The following table collects the calculated maximum atomic spin moment, substitution energy and distance to the site's neighbours of 10 point defects in crystals that contain selenium. The calculations were carried out in VASP at the rev-vdW-DF2 level.

| crystal | crystal structure | defect | max. spin moment of an atom (μB) | substitution energy (eV) | mean distance to neighbours (Å) |
|---|---|---|---|---|---|
| MoSeS | P-6m2 | Fe-doped, cell of 24 atoms | 1.8 | 2.2 | 2.4525 |
| WMoSe4 | P-6m2 | Fe-doped, cell of 24 atoms | 1.9 | 2.2 | 2.4670 |
| GaSe | P-6m2 | Nb-doped, cell of 32 atoms | 1.2 | 2.2 | 2.5306 |
| VMoTe3Se | P3m1 | Br-doped, cell of 24 atoms | 0.6 | -0.2 | 2.6008 |
| MgIn2Se4 | R-3m | Fe-doped, cell of 28 atoms | 3.3 | 2.9 | 2.6194 |
| NbVSe2S2 | P3m1 | As-doped, cell of 24 atoms | 0.7 | 1.1 | 2.6244 |
| NbWTe2Se2 | P-6m2 | Cr-doped, cell of 24 atoms | 0.4 | 0.1 | 2.6550 |
| ZrWTe2Se2 | P3m1 | V-doped, cell of 24 atoms | 1.4 | 1.3 | 2.6632 |
| ScAlSe3 | P3m1 | Sn-doped, cell of 35 atoms | 0.2 | 2.0 | 2.7314 |
| BiSeI | Pnma | Te-doped, cell of 24 atoms | 0.3 | 1.8 | 3.1474 |

The distance to the site's neighbours and the maximum atomic spin moment tend to move in opposite directions across the table. A counterexample is provided by V-doped ZrWTe2Se2 and Br-doped VMoTe3Se. The distance to the site's neighbours is 2.6632 Å for V-doped ZrWTe2Se2 and 2.6008 Å for Br-doped VMoTe3Se, so that of V-doped ZrWTe2Se2 is larger. The maximum atomic spin moment is 1.4 μB for V-doped ZrWTe2Se2 and 0.6 μB for Br-doped VMoTe3Se, so that of V-doped ZrWTe2Se2 is larger. A further exception is Fe-doped MgIn2Se4, whose distance to the site's neighbours of 2.6194 Å is larger than the 2.4525 Å of Fe-doped MoSeS, while its maximum atomic spin moment of 3.3 μB is larger than that of Fe-doped MoSeS (1.8 μB). The distance to the site's neighbours hardly distinguishes Fe-doped MgIn2Se4 from As-doped NbVSe2S2 (2.6194 Å against 2.6244 Å). The maximum atomic spin moment, however, is 3.3 μB for Fe-doped MgIn2Se4 and 0.7 μB for As-doped NbVSe2S2. The maximum atomic spin moment ranges from 0.2 μB for Sn-doped ScAlSe3 to 3.3 μB for Fe-doped MgIn2Se4.